# Point defects in crystals that contain zinc compared by substitution energy and distance to the site's neighbours

This table holds 17 point defects in crystals that contain zinc. Each row gives the substitution energy and distance to the site's neighbours, calculated with PBEsol in the unnamed plane-wave code.

```
crystal      crystal structure                                                                 defect  substitution energy (eV)  mean distance to neighbours (Å)
ZnSb                      Pbca                                             Te-doped, cell of 32 atoms                      0.19                           2.8252
ZnTe               zinc blende                                             Sc-doped, cell of 32 atoms                     -0.12                           2.7922
MgZn6Te2Se5                R3m                                             Au-doped, cell of 42 atoms                      1.27                           2.6536
Zn2HgTe2Se                  Cm  Ga-doped, +4.5% biaxial strain in the (10-10) plane, cell of 24 atoms                      0.08                           2.6207
CaZnNiP2                 I-4m2                                             Ag-doped, cell of 25 atoms                      1.06                           2.5674
Zn5TeSe2S2                Imm2                                             Sb-doped, cell of 30 atoms                      2.56                           2.5430
Zn5CdTe5S                 P3m1                                             Cu-doped, cell of 48 atoms                      0.60                           2.5277
ZnHg2Te3                    Cm                                             As-doped, cell of 24 atoms                      0.86                           2.5244
ZnSnAs2                  I-42d                                             Ag-doped, cell of 32 atoms                      1.09                           2.5146
MnZnNi6                 P4/mmm                                             Al-doped, cell of 32 atoms                     -1.23                           2.4843
ZnAg2SiS4                   Pc                                             As-doped, cell of 32 atoms                      1.96                           2.4471
ZnS                     P6_3mc                                             Hf-doped, cell of 32 atoms                      1.78                           2.4406
Zn5Se2S3                 I-4m2                                             Ga-doped, cell of 50 atoms                      1.48                           2.4327
ZnCuO2                    P3m1                                             Cl-doped, cell of 36 atoms                      0.65                           2.3765
Zn3HgS4                  P-4m2    Cu-doped, +1.2% biaxial strain in the (001) plane, cell of 32 atoms                      0.33                           2.2786
InGaZnO4                   R3m                                             Au-doped, cell of 28 atoms                      4.81                           2.2140
MnZnO3                     R32                                             Pr-doped, cell of 40 atoms                     -3.40                           2.2067
```

In this table the distance to the site's neighbours and the substitution energy show no clear relation. A similar distance to the site's neighbours does not mean a similar substitution energy. Au-doped InGaZnO4 has 2.2140 Å and Pr-doped MnZnO3 has 2.2067 Å, but the substitution energy is 4.81 eV for Au-doped InGaZnO4 and -3.40 eV for Pr-doped MnZnO3. Au-doped InGaZnO4 has the highest substitution energy in the table, at 4.81 eV. Pr-doped MnZnO3 has the lowest, at -3.40 eV. The defects have no charge, and their energies assume exchange of atoms with the pure elements.